## Computed Young's modulus and mean nearest-neighbour distance for crystals of space group Cmmm

We worked through 12 crystals of space group Cmmm in the unnamed plane-wave code, computing the Young's modulus and mean nearest-neighbour distance of each with PBE, and the results went into the table below.

| crystal | Young's modulus (GPa) | mean nearest-neighbour distance (Å) |
|---|---|---|
| Al6CoNi3Ru2 | 237.1 | 2.5047 |
| Sc4AlInN6 | 331.8 | 2.1773 |
| Mg2InSn | 36.0 | 3.1972 |
| Hf2Sn3O10 | 234.2 | 2.0935 |
| NbW | 210.7 | 2.7974 |
| Pt4SiGe | 165.4 | 2.5129 |
| InPO4 | 233.7 | 1.7883 |
| TiWO4 | 284.5 | 1.9886 |
| Ba2SrZr2SnO9 | 218.5 | 2.2526 |
| La2AlGa3Ni2 | 111.3 | 2.6457 |
| TaSeO | 192.1 | 2.2387 |
| SrCaZr2O6 | 222.4 | 2.1916 |

We saw mean nearest-neighbour distance run against Young's modulus in the main, so that a higher Young's modulus usually went with a smaller mean nearest-neighbour distance. Take Al6CoNi3Ru2 and SrCaZr2O6. Al6CoNi3Ru2 had a higher Young's modulus (237.1 GPa vs. 222.4 GPa) but a larger mean nearest-neighbour distance (2.5047 Å vs. 2.1916 Å), which went against the trend.

We saw the same thing again with Sc4AlInN6 and InPO4. Of the two, Sc4AlInN6 had the higher Young's modulus (331.8 GPa versus 233.7 GPa), and still it had the larger mean nearest-neighbour distance, 2.1773 Å versus 1.7883 Å. For Al6CoNi3Ru2 and InPO4 the Young's modulus was practically the same (237.1 GPa and 233.7 GPa), while the mean nearest-neighbour distance was not, with 2.5047 Å for Al6CoNi3Ru2 and 1.7883 Å for InPO4.